**Calculated distance to the site's neighbours and change in volume per atom of point defects in crystals that contain carbon**

The distance to the site's neighbours and change in volume per atom of 6 point defects in crystals that contain carbon were obtained from PET-MAD-S 1.6 calculations run in UPET, and the results are tabulated here.

\begin{tabular}{lrrrr}
\hline
crystal & crystal structure & defect & mean distance to neighbours (Å) & change in volume (\%) \\
\hline
HfTaC2 & P4/mmm & 12.5\% N & 2.31 & -0.20 \\
Ti2MoCN2 & P-6m2 & O-doped, cell of 24 atoms & 2.21 & -0.03 \\
Ti2NbCN2 & Immm & 10\% Mo & 2.19 & 0.35 \\
Si5C & Imm2 & 20\% B & 2.04 & 1.38 \\
Ta5Nb2C7 & C2/m & 7.14\% N & 2.31 & -0.03 \\
Zr2CS & P6\_3/mmc & 25\% Hf & 2.28 & -1.05 \\
\hline
\end{tabular}

Where the change in volume per atom was larger, the distance to the site's neighbours was usually smaller. Ta5Nb2C7 with 7.14% N and Zr2CS with 25% Hf went against this. With a change in volume per atom of -0.03 %, Ta5Nb2C7 with 7.14% N exceeded Zr2CS with 25% Hf, at -1.05 %, yet the distance to the site's neighbours of Ta5Nb2C7 with 7.14% N was 2.31 Å and thus larger than the 2.28 Å of Zr2CS with 25% Hf.